Maximum atomic spin moments of crystals that contain manganese

Below are calculated values of the maximum atomic spin moments for 7 crystals that contain manganese, obtained with r2SCAN in VASP 6.6.1. Before the calculations, the structures were relaxed with a different method, PBE+U. The mean atomic mass needs no calculation, as it follows from the formula alone.

| crystal | structure | mean atomic mass (u) | max. spin moment of an atom (μB) |
|---|---|---|---|
| MnSiO3 | C2/c | 26.2 | 4.6 |
| MnCd2B2O6 | P-1 | 36.1 | 4.6 |
| Mg6MnCuO8 | P4/mmm | 24.5 | 4.3 |
| Y2MnAsO7 | Imma | 38.2 | 3.8 |
| Ba4Mn3MoO12 | Im-3m | 50.1 | 3.5 |
| Mn3CdO6 | Cmmm | 37.3 | 3.4 |
| Na2Li6MnO6 | P6_3cm | 15.9 | 2.7 |

No consistent trend links the mean atomic mass to the maximum atomic spin moment in these data.